The table below collects the refractive index at 589 nm, refractive index at 193 nm and extinction coefficient at 589 nm of 12 crystals of space group P4/mmm, all of which were calculated with PBEsol in GPAW.

| crystal | refractive index at 589 nm | refractive index at 193 nm | extinction coefficient at 589 nm |
|---|---|---|---|
| TaAlPb2O6 | 2.8 | 1.84 | 0.0 |
| Mg3BN3 | 2.3 | 2.41 | 0.1 |
| SrCaRu2O6 | 2.0 | 1.93 | 0.2 |
| NbSnPb2O6 | 2.1 | 1.99 | 0.2 |
| CaMg2PN | 3.6 | 1.41 | 0.7 |
| CaMg2SbN | 4.0 | 1.28 | 0.9 |
| CaMg2AsN | 3.8 | 1.43 | 0.9 |
| CaMg2BiN | 4.2 | 1.28 | 1.3 |
| RuSi2 | 3.7 | 2.24 | 1.4 |
| FeSi2 | 3.7 | 2.06 | 2.1 |
| Mn4Al5Co | 2.3 | 2.29 | 2.7 |
| Lu2YAlN | 4.2 | 1.23 | 3.5 |

Within this set, Mg3BN3 has the highest refractive index at 193 nm, at 2.41, whereas Lu2YAlN has the lowest refractive index at 193 nm, at 1.23. On the whole, crystals with a higher refractive index at 193 nm tend to have a lower refractive index at 589 nm, although the tendency is not without exceptions. The comparison between RuSi2 and SrCaRu2O6 does not fit this picture. The refractive index at 193 nm of RuSi2 is 2.24, higher than the 1.93 of SrCaRu2O6, but the refractive index at 589 nm of RuSi2 is higher, at 3.7 compared with 2.0. Likewise, FeSi2 has a higher refractive index at 193 nm than TaAlPb2O6, with 2.06 as opposed to 1.84, but its refractive index at 589 nm is higher: 3.7 for FeSi2 and 2.8 for TaAlPb2O6. No uniform trend in the refractive index at 193 nm is found along CaMg2PN 1.41, CaMg2AsN 1.43, CaMg2SbN 1.28, CaMg2BiN 1.28, even though only one element is exchanged for the next one down its group. The mean refractive index at 193 nm is 1.51 among the 6 crystals that contain nitrogen and 2.06 among those that do not.